The formation energy, volume per atom and net spin moment per atom listed here for 12 crystals that contain iron are calculated values (PBE, VASP). The mean atomic mass follows directly from each formula and is not an output of the calculations.

```
crystal,structure,formation energy (eV/atom),volume per atom (Å³),net moment per atom (μB),mean atomic mass (u)
Fe3Cu7Sn3,P6_3,0.13,14.36,0.00,74.50
Fe4RuMo10,Amm2,0.03,14.35,0.17,85.60
LaAl2FeO6,R32,-2.56,10.44,0.50,34.47
FeSb,NiAs type,0.02,17.50,0.63,88.80
Fe9Cu3C5,P-62m,0.25,9.27,0.72,44.31
Mn8Fe4B,Fd-3m,0.24,11.98,0.76,51.82
ScNbFe4,P-6m2,-0.19,13.60,0.97,60.21
FePd3,C2/m,-0.06,14.70,1.01,93.78
La5Fe6Co13,R-3m,-0.01,15.34,1.22,74.82
FeNi,P4mm,-0.03,11.31,1.59,57.27
MnFe3Ni2Pd2,P4mm,-0.03,12.86,1.76,69.09
Fe3Co2Pd,P-3m1,0.04,12.41,2.06,65.30
```

In this table, a higher mean atomic mass usually comes with a larger volume per atom. The tendency fails for Fe4RuMo10 compared with Fe3Cu7Sn3. Its mean atomic mass is higher (85.60 u against 74.50 u), but its volume per atom is smaller (14.35 Å³ against 14.36 Å³). No crystal in the table exceeds FeSb in volume per atom (17.50 Å³), and none falls below Fe9Cu3C5 (9.27 Å³).